## Computed values of net spin moment per atom and work function for sheets that contain chlorine

Calculations with PBE in GPAW 26.7.0 give the net spin moment per atom and work function listed below for 6 sheets that contain chlorine.

| crystal | net moment per atom (μB) | work function (eV) |
|---|---|---|
| Ca2FeClO3 | 0.60 | 4.72 |
| CoICl | 0.57 | 4.96 |
| TiCl3 | 0.25 | 5.18 |
| FeCl2 | 1.33 | 5.43 |
| InFe3Cl4O4 | 1.14 | 6.45 |
| MgCuCl4 | 0.17 | 6.81 |

The work function ranges from 4.72 eV for Ca2FeClO3 to 6.81 eV for MgCuCl4. The net spin moment per atom and the work function show no clear relation in this table.